Log entry, crystals of space group Immm that contain oxygen: band gaps

Below are calculated band gaps for 9 crystals of space group Immm that contain oxygen. The method throughout is TM, and the code is VASP 6.6.1. The mean atomic mass is not a calculated result. It follows directly from the formula.

| crystal | band gap (eV) | mean atomic mass (u) |
|---|---|---|
| Ir3WO8 | 0.0 | 74 |
| SiSnPb2O8 | 0.0 | 57 |
| IrW3O8 | 0.0 | 73 |
| SiGe2SnO8 | 2.1 | 35 |
| Hf2SiSnO8 | 2.2 | 53 |
| Hf3GeO8 | 2.4 | 61 |
| Hf3TiO8 | 2.7 | 59 |
| Hf3SiO8 | 2.7 | 58 |
| Hf3SnO8 | 2.8 | 65 |

For Hf3SiO8 2.7 eV, Hf3GeO8 2.4 eV, Hf3SnO8 2.8 eV, where one element steps down its group, the band gap follows no single direction. Knowing the mean atomic mass of a crystal here does not tell you much about its band gap. The mean band gap is 2.6 eV among the 5 crystals that contain hafnium and 0.5 eV among the rest.